The outward shift of the neighbours and defect formation energy listed here for 14 point defects in crystals that contain aluminium are calculated values (SevenNet-0, SevenNet).

```
crystal    crystal structure                                                             defect  mean outward shift of neighbours (Å)  defect formation energy (eV)
AlGaIn2O6              P-6m2                                       In vacancy, cell of 39 atoms                                   0.2                           7.6
ScAl3C3             P6_3/mmc                         Al vacancy (3-fold site), cell of 41 atoms                                   0.1                           5.0
Al5As2P3                 R3m                         As vacancy (site 2 of 2), cell of 29 atoms                                  -0.4                           3.1
Al2InP3                 P3m1         In-on-P antisite (next to 3 Al and 1 In), cell of 24 atoms                                   0.2                           2.5
AlInP2                   R3m                                       In vacancy, cell of 27 atoms                                  -0.4                           2.4
AlIn5N6                 P3m1                          N vacancy (site 6 of 6), cell of 35 atoms                                   0.3                           2.0
MgAlB4                  Immm                                       Mg vacancy, cell of 23 atoms                                   0.0                           1.0
AlCu                    C2/m        Cu-on-Al antisite (next to 5 Al and 6 Cu), cell of 30 atoms                                   0.0                           0.8
AlAs             zinc blende                                As-on-Al antisite, cell of 32 atoms                                   0.1                           0.7
Al4NiCuW2             P4/mmm                                       Cu vacancy, cell of 31 atoms                                   0.0                           0.6
Zr2Al3In3              P-4m2  In-on-Al antisite (next to 4 Al, 4 In and 4 Zr), cell of 32 atoms                                   0.1                           0.3
TiAlRu2              Heusler                                Al-on-Ru antisite, cell of 32 atoms                                   0.1                           0.3
Sc3AlO6                   R3                                Sc-on-Al antisite, cell of 40 atoms                                   0.1                          -1.4
AlGaO3                   R32                                Al-on-Ga antisite, cell of 40 atoms                                  -0.1                          -3.0
```

No consistent trend links defect formation energy and outward shift of the neighbours in these data. The defect formation energy is highest for the In vacancy in AlGaIn2O6 (7.6 eV) and lowest for the Al-on-Ga antisite in AlGaO3 (-3.0 eV). The defects are neutral, and their energies are for atoms exchanged with the pure elements.